Listed below are 7 crystals that contain indium together with their densities of states near the Fermi level, as obtained from calculations with WC in PySCF. The geometries were not optimized with the present method. They had been relaxed with PBEsol in advance. Unlike the other columns, the mean atomic mass is derived from the formula alone and not from the calculations.

| crystal | mean atomic mass (u) | DOS within 0.2 eV of the Fermi level (states/eV per atom) |
|---|---|---|
| InAgSe2 (P4/nmm) | 95.16 | 0.287 |
| LaIn5Rh (P4/mmm) | 116.56 | 0.315 |
| LaInN2 (P4/mmm) | 70.44 | 0.339 |
| Gd3InN (Pm-3m) | 120.12 | 0.352 |
| Y3InN (Pm-3m) | 79.11 | 0.378 |
| La3InN (Pm-3m) | 109.11 | 0.474 |
| InP (I4/mcm) | 72.90 | 0.543 |

Among the entries, InP has the highest density of states near the Fermi level, at 0.543 states/eV per atom, and InAgSe2 has the lowest density of states near the Fermi level, at 0.287 states/eV per atom. Knowledge of the density of states near the Fermi level of a crystal in this table gives little indication of its mean atomic mass.